# Table of minimum direct gap and effective electron mass for crystals that contain phosphorus

The table lists minimum direct gap and effective electron mass for 7 crystals that contain phosphorus, calculated at the PBE+D3 level with CP2K 2026.2. Structures used here come from an earlier relaxation with PBE+D3(BJ). Unlike the other columns, the mean atomic mass follows directly from the formula.

| crystal | minimum direct gap (eV) | electron mass (mₑ) | mean atomic mass (u) |
|---|---|---|---|
| GaB5P2N4 (Cm) | 1.547 | 0.84 | 20 |
| Al2AsPO8 (P222) | 3.484 | 0.68 | 24 |
| As4P3Cl3 (Pc) | 0.713 | 0.51 | 50 |
| GaB5PN5 (Amm2) | 1.299 | 0.48 | 19 |
| AlB5PN5 (Amm2) | 1.299 | 0.47 | 15 |
| Rb5PBr2 (P4/mmm) | 0.642 | 0.25 | 77 |
| Rb5PCl2 (P4/mmm) | 0.539 | 0.24 | 66 |

As a rule, though not strictly, minimum direct gaps and effective electron masses rise together in this table. AlB5PN5 and As4P3Cl3 go against this tendency: AlB5PN5 has the larger minimum direct gap (1.299 eV against 0.713 eV), yet its effective electron mass is smaller (0.47 mₑ against 0.51 mₑ). Among these crystals, the largest effective electron mass belongs to GaB5P2N4 and the smallest effective electron mass to Rb5PCl2.